### Results for films with (10-10) faces that contain titanium: surface energy, work function and density of states near the Fermi level

Each of the 12 films with (10-10) faces that contain titanium in the table was calculated with PBEsol in GPAW 26.7.0, and the rows give the resulting surface energy, work function and density of states near the Fermi level.

| crystal | crystal structure | film | surface energy (J/m²) | work function (eV) | DOS within 0.2 eV of the Fermi level (states/eV per atom) |
|---|---|---|---|---|---|
| Ba2TiNbS6(10-10) | P-3m1 | 11.7 Å | 0.30 | 3.761 | 0.11 |
| LiTiS2(10-10) | P-3m1 | 8.8 Å | 0.69 | 4.769 | 0.44 |
| TiS(10-10) | NiAs type | 8.3 Å | 1.35 | 3.958 | 1.13 |
| ZrTi(10-10) | P-3m1 | 5.3 Å | 1.84 | 3.850 | 1.64 |
| TiC(10-10) | P6_3/mmc | 12.4 Å | 2.00 | 3.757 | 0.14 |
| ZrTi2(10-10) | P6/mmm | 16.1 Å | 2.23 | 3.597 | 1.35 |
| Ti2Ga(10-10) | P6_3/mmc | 7.8 Å | 2.34 | 3.925 | 1.62 |
| Zr2TiN3(10-10) | P-3m1 | 5.5 Å | 2.90 | 3.612 | 0.60 |
| ZrTiN2(10-10) | R-3m | 4.5 Å | 2.96 | 3.946 | 0.50 |
| Ti2O(10-10) | CdI2 type | 12.8 Å | 3.03 | 3.634 | 1.02 |
| TiTa2C3(10-10) | P-3m1 | 8.1 Å | 4.13 | 4.380 | 0.38 |
| TiTaC2(10-10) | R-3m | 4.5 Å | 4.44 | 4.351 | 0.71 |

- No crystal here exceeds ZrTi(10-10) in density of states near the Fermi level, which reaches 1.64 states/eV per atom, and none falls below Ba2TiNbS6(10-10), which comes to 0.11 states/eV per atom.
- In these data the density of states near the Fermi level does not follow the work function in any evident way.
- With a work function of 3.958 eV for TiS(10-10) and 3.946 eV for ZrTiN2(10-10), the two crystals are almost alike in this respect, yet their density of states near the Fermi level differs markedly, 1.13 states/eV per atom compared with 0.50 states/eV per atom.